### How crystals with the zinc-blende structure differ in formation energy, density and lattice parameter a

The table below lists the formation energy, density and lattice parameter a of 19 crystals with the zinc-blende structure, all calculated with MACE-MPA-0 in MACE 0.3.16.

```
crystal  formation energy (eV/atom)  density (g/cm³)  a (Å)
GaBi                         0.0066            7.127   6.38
NiSi                         0.2718            4.206   5.16
AgTe                         0.0374            6.021   6.38
AgSe                         0.0711            5.594   6.05
GaN                         −0.5227            5.952   4.54
TaC                         −0.0914           11.602   4.80
ZnS                         −0.8177            4.003   5.45
VSi                          0.9671            2.927   5.64
NbN                         −0.7707            6.839   4.70
MnSi                         0.6666            3.659   5.32
FeGe                         0.7239            5.324   5.43
BeO                         −2.8921            2.954   3.83
WN                           0.1017           13.814   4.57
BiSb                         0.2249            5.948   7.17
HfN                         −1.5178           11.189   4.85
HfC                         −0.3773            9.889   5.04
InP                         −0.2308            4.530   5.98
VN                          −0.9200            5.190   4.36
RbO                         −0.6821            2.685   6.31
```

Looking at density alone, WN leads with 13.814 g/cm³, and RbO trails with 2.685 g/cm³. No clear pattern links density and lattice parameter a among these crystals. Among the 3 crystals that contain silicon, the mean density is 3.597 g/cm³. For all the others it is 6.791 g/cm³.